### Ionisation energy, minimum direct gap and electron affinity for a set of films that contain oxygen

Each row gives ionisation energy, minimum direct gap and electron affinity for one of 18 films that contain oxygen. The values come from PW91 calculations in GPAW 26.7.0. All structures had first been relaxed using PBE.

```
crystal,crystal structure,film,ionisation energy (eV),minimum direct gap (eV),electron affinity (eV)
InCuO2(11-20),R-3m,10.1 Å,4.684,0.22,4.5
AlInCu2O4(11-20),P-3m1,7.8 Å,4.553,0.29,4.3
TiSiO4(100),Cmmm,15.7 Å,7.575,0.94,6.6
SnO2(100),Pbcn,9.6 Å,7.804,0.98,6.9
Zn3SO2(110),Cmc2_1,10.4 Å,6.476,1.70,4.8
SnSiO4(100),P-42_1m,9.1 Å,7.463,1.86,5.6
Ga2O3(0001),R-3c,4.5 Å,6.259,2.28,4.0
Y2O3(0001),R-3c,5.1 Å,3.409,2.28,1.5
NbInO4(001),P2/c,5.2 Å,6.994,2.54,4.7
AlBiO3(100),C2/m,11.8 Å,5.960,2.59,3.5
SiGeO4(100),Cmmm,6.1 Å,8.238,3.07,5.2
Li2O(110),antifluorite,11.5 Å,4.880,3.41,1.5
HfO2(100),P4_2/nmc,21.6 Å,5.998,3.79,2.2
MgBe3O4(010),Cm,7.1 Å,5.844,3.86,2.0
ScPO4(110),I4_1/amd,9.4 Å,7.901,4.10,3.8
BaWO4(001),I4_1/a,12.9 Å,6.992,4.46,2.5
Al2O3(0001),R-3c,6.6 Å,6.910,4.89,2.0
LiBO2(110),I-42d,6.0 Å,6.480,5.61,1.2
```

For LiBO2(110) the minimum direct gap is 5.61 eV, the largest value here. For InCuO2(11-20) it is 0.22 eV, the smallest value. Where the electron affinity is larger, the minimum direct gap is mostly smaller. ScPO4(110) and Y2O3(0001) go against this tendency. ScPO4(110) has the larger electron affinity of the two (3.8 eV against 1.5 eV). Yet its minimum direct gap is larger: 4.10 eV against 2.28 eV. SnSiO4(100) and InCuO2(11-20) also break the trend. The electron affinity is larger for SnSiO4(100): 5.6 eV against 4.5 eV. The minimum direct gap of SnSiO4(100) is nevertheless larger than that of InCuO2(11-20), at 1.86 eV against 0.22 eV. Averaged over the 3 crystals that contain indium, the minimum direct gap is 1.02 eV. Over the remaining crystals it is 3.05 eV.